Substitution energy and distance to the site's neighbours of point defects in crystals that contain tantalum

We calculated substitution energy and distance to the site's neighbours for 9 point defects in crystals that contain tantalum. All values come from MACE-MPA-0 calculations carried out in MACE.

```
crystal,crystal structure,defect,substitution energy (eV),mean distance to neighbours (Å)
HfTa4NbC6,P2/m,"O-doped, cell of 24 atoms",-1.950,2.31
TaN,WC type,"Nb-doped, −2.4% biaxial strain in the (0001) plane, cell of 36 atoms",-0.005,2.22
TaGe2,P6_222,"As-doped, cell of 27 atoms",0.171,2.81
TaNbAl6,Cmmm,"Hf-doped, −0.75% biaxial strain in the (010) plane, cell of 32 atoms",0.260,2.83
TiTaAl12Mo2,I4/mmm,"Ga-doped, cell of 32 atoms",0.312,2.77
TaNb3P4,C2,"O-doped, cell of 32 atoms",0.317,2.41
ZrHfTaSe6,–,"Bi-doped, sheet, cell of 27 atoms",2.010,2.95
Li2TaNbO6,R3,"Cd-doped, cell of 40 atoms",2.846,2.34
La2TaNbO8,C2,"N-doped, cell of 24 atoms",4.222,1.94
```

Among these crystals, N-doped La2TaNbO8 has the highest substitution energy, 4.222 eV, and O-doped HfTa4NbC6 has the lowest, -1.950 eV. No clear connection between substitution energy and distance to the site's neighbours can be seen among these crystals. The defects are neutral, and their energies are for atoms exchanged with the pure elements.